### Crystals that contain iron: Fermi velocity and degree of spin polarisation near the Fermi level

The table lists Fermi velocity and degree of spin polarisation near the Fermi level for 11 crystals that contain iron, calculated with LDA in GPAW. All structures were first relaxed with PBEsol and then used as input. Mean atomic mass is given for reference and is fixed by the formula of each crystal.

```
crystal               mean Fermi velocity (×10⁵ m/s)  degree of spin polarisation (%)  mean atomic mass (u)
MnFeSeS (R3m)                                   2.79                             22.0                    55
MnFe3 (R-3m)                                    2.70                             41.2                    56
Fe3Co (P4/mmm)                                  3.21                             13.9                    57
Fe2Ni (antifluorite)                            2.30                             69.0                    57
Fe2NiPd (P3m1)                                  2.79                             56.8                    69
FePd (P-3m1)                                    2.79                             67.0                    81
Fe2NiPt (Pmmm)                                  3.69                             30.8                    91
FePd3 (Pmmm)                                    3.57                             36.1                    94
GaFe2Au (Heusler)                               3.02                             53.2                    95
AlFePtRh (Pmmm)                                 2.53                             69.2                    95
AlFeRe2 (Pmmm)                                  3.03                             12.1                   114
```

Crystals with a higher Fermi velocity tend to have a lower degree of spin polarisation near the Fermi level. Compared with AlFeRe2, Fe2NiPt has a higher Fermi velocity (3.69 ×10⁵ m/s against 3.03 ×10⁵ m/s) but a higher degree of spin polarisation near the Fermi level (30.8 % against 12.1 %), contrary to the tendency.

GaFe2Au and AlFeRe2 have nearly the same Fermi velocity (3.02 ×10⁵ m/s and 3.03 ×10⁵ m/s) but clearly different degrees of spin polarisation near the Fermi level (53.2 % and 12.1 %). AlFePtRh has the highest degree of spin polarisation near the Fermi level, at 69.2 %. AlFeRe2 has the lowest, at 12.1 %.